8 crystals of space group Cmmm were calculated with LDA in FLEUR. The table gives their Fermi velocity and density of states near the Fermi level. Structures were relaxed beforehand with r2SCAN. The mean atomic mass is derived from the composition alone, not from the calculations.

| crystal | mean atomic mass (u) | mean Fermi velocity (×10⁵ m/s) | DOS within 0.2 eV of the Fermi level (states/eV per atom) |
|---|---|---|---|
| NbRe3 | 162.88 | 5.1 | 1.000 |
| NbW3 | 161.11 | 7.3 | 0.407 |
| AlAu | 111.98 | 12.7 | 0.219 |
| Cu3Ir | 95.71 | 5.1 | 0.557 |
| NbMo | 94.43 | 7.6 | 0.641 |
| Cu3Ag | 74.63 | 9.9 | 0.301 |
| Cu3Rh | 73.39 | 3.8 | 0.719 |
| NiCu3 | 62.33 | 4.6 | 0.538 |

The Fermi velocity ranges from 3.8 ×10⁵ m/s for Cu3Rh to 12.7 ×10⁵ m/s for AlAu. As a rule, the entries with higher Fermi velocities show lower densities of states near the Fermi level. Counterexample: NbMo, Fermi velocity 7.6 ×10⁵ m/s, density of states near the Fermi level 0.641 states/eV per atom, against NiCu3, Fermi velocity 4.6 ×10⁵ m/s, density of states near the Fermi level 0.538 states/eV per atom. The Fermi velocity is higher for NbMo, the density of states near the Fermi level higher.